Shear modulus and longitudinal speed of sound of crystals that contain arsenic

The table lists shear modulus and longitudinal speed of sound for 12 crystals that contain arsenic, all calculated with PET-OMat-S in UPET.

```
crystal	shear modulus (GPa)	longitudinal speed of sound (km/s)
Cs4Sb3AsP2 (Cm)	4.57	2.01
Ce2GaSb4As (Cmmm)	17.95	3.30
Mg2HgAs2 (P3m1)	14.17	3.48
AlIn3BiAs3 (R3m)	18.37	3.53
GaIn3Sb2As2 (Pmm2)	22.07	3.70
K4BeAsP (R3m)	8.07	3.78
Ga3In2Sb3As2 (Cm)	25.51	3.84
GaInAs2 (P-4m2)	29.17	4.17
GaAs (Pa-3)	36.16	4.37
Ta3Nb3As5P (Cm)	93.83	5.53
PdAs2O6 (P-31m)	62.01	6.08
Ti2V2Si4As3P (I4mm)	96.01	7.15
```

The longitudinal speed of sound is highest for Ti2V2Si4As3P (7.15 km/s) and lowest for Cs4Sb3AsP2 (2.01 km/s). Crystals with a higher longitudinal speed of sound mostly have a higher shear modulus as well, though not without exceptions.

K4BeAsP runs against this: its longitudinal speed of sound is higher than that of Ce2GaSb4As (3.78 km/s against 3.30 km/s), yet its shear modulus, 8.07 GPa, is lower than the 17.95 GPa of Ce2GaSb4As. For the 4 crystals that contain antimony, the mean longitudinal speed of sound comes to 3.21 km/s. The other crystals give a mean of 4.76 km/s.